Calculated maximum shift of a host atom and outward shift of the neighbours of point defects in crystals that contain selenium

The table below lists the maximum shift of a host atom and outward shift of the neighbours of 11 point defects in crystals that contain selenium. All values were calculated with SevenNet-l3i5 in SevenNet.

\begin{tabular}{lrrrr}
\hline
crystal & crystal structure & defect & max. shift of a host atom (Å) & mean outward shift of neighbours (Å) \\
\hline
Zn5Se2S3 & Cm & S-on-Se antisite (site 2 of 2), cell of 30 atoms & 0.1 & -0.091 \\
ZnHgSeS & R3m & S vacancy, cell of 27 atoms & 1.9 & -0.055 \\
GaCuSeS & Cc & S-on-Se antisite, +0.75\% biaxial strain in the (001) plane, cell of 32 atoms & 0.2 & -0.110 \\
NbSeS & – & S vacancy, sheet, cell of 35 atoms & 0.5 & 0.280 \\
LiGaSeS & P3m1 & Li vacancy, cell of 35 atoms & 0.2 & -0.004 \\
GaInTeSe & – & Te-on-Se antisite, sheet, cell of 36 atoms & 0.0 & 0.042 \\
ZnCdTeSe & R3m & Te-on-Se antisite, cell of 28 atoms & 0.1 & 0.126 \\
InAgSe2 & I-42d & Ag vacancy, cell of 31 atoms & 0.2 & -0.159 \\
Bi2SeO2 & I4/mmm & Se-on-Bi antisite, cell of 25 atoms & 0.2 & -0.134 \\
MgCd3Se4 & R-3m & Se vacancy (next to 6 Cd), cell of 31 atoms & 0.1 & 0.122 \\
GeSe2 & – & Se vacancy, sheet, cell of 35 atoms & 0.3 & 0.324 \\
\hline
\end{tabular}

Knowing the maximum shift of a host atom of a crystal in this table tells you little about its outward shift of the neighbours. The outward shift of the neighbours ranges from −0.159 Å for the Ag vacancy in InAgSe2 to 0.324 Å for the Se vacancy in GeSe2.